Below are the mean nearest-neighbour distance and density for 10 crystals that contain zirconium. I obtained every value from PBEsol calculations run in VASP 6.6.1.

| crystal | structure | mean nearest-neighbour distance (Å) | density (g/cm³) |
|---|---|---|---|
| Zr2Si3C5 | R3m | 1.9655 | 4.32 |
| ZrHfGeSnO8 | Pmmm | 2.0097 | 6.92 |
| SrZrRu2O6 | Fm-3m | 2.0947 | 6.84 |
| ZrTiTa2N4 | Pmm2 | 2.1717 | 10.99 |
| ZrHfV2S8 | P1 | 2.3932 | 4.98 |
| Zr2Sn2SeS7 | Cm | 2.5306 | 4.28 |
| ZrGe | Pnma | 2.6787 | 7.41 |
| Zr6NiTe2 | P-62m | 2.7923 | 7.72 |
| ZrCu | R-3m | 2.8097 | 7.39 |
| CaMg14Zr | P-6m2 | 3.1263 | 2.10 |

I looked for a trend between mean nearest-neighbour distance and density but found none that is clear in these data.